Computed values: transverse speed of sound and volume per atom of crystals that contain tungsten

Below are 12 crystals that contain tungsten. For each, the transverse speed of sound and volume per atom were calculated. The calculations used EAM in LAMMPS 22 Jul 2025.

<table>
<tr><th>crystal</th><th>transverse speed of sound (km/s)</th><th>volume per atom (Å³)</th></tr>
<tr><td>Ta3W (P4/mmm)</td><td>2.18</td><td>17.3</td></tr>
<tr><td>TaW3 (P4_2/mmc)</td><td>2.49</td><td>17.1</td></tr>
<tr><td>TiTaW2 (P4/mmm)</td><td>2.61</td><td>16.7</td></tr>
<tr><td>Ti4W5 (P-3m1)</td><td>2.86</td><td>16.6</td></tr>
<tr><td>Ti2W5 (C2/m)</td><td>2.82</td><td>16.3</td></tr>
<tr><td>TaW2Mo (P4mm)</td><td>2.71</td><td>16.3</td></tr>
<tr><td>TiW6 (C2/m)</td><td>2.81</td><td>16.1</td></tr>
<tr><td>TaWMo3 (Cm)</td><td>2.95</td><td>16.1</td></tr>
<tr><td>W4Mo3 (Fmm2)</td><td>3.05</td><td>15.8</td></tr>
<tr><td>WMo8 (I4/mmm)</td><td>3.37</td><td>15.7</td></tr>
<tr><td>CoW7 (C2/m)</td><td>2.76</td><td>15.6</td></tr>
<tr><td>ReW3 (Immm)</td><td>2.91</td><td>15.1</td></tr>
</table>

The transverse speed of sound tends to fall as the volume per atom rises. It is mostly lower where the volume per atom is larger. TaWMo3 is an exception. Its volume per atom is larger than that of CoW7, 16.1 Å³ against 15.6 Å³. Yet its transverse speed of sound is higher, 2.95 km/s against 2.76 km/s.

The volume per atom ranges from 15.1 Å³ for ReW3 to 17.3 Å³ for Ta3W. 5 crystals in the table contain tantalum. Their mean volume per atom is 16.7 Å³. The others average 15.9 Å³.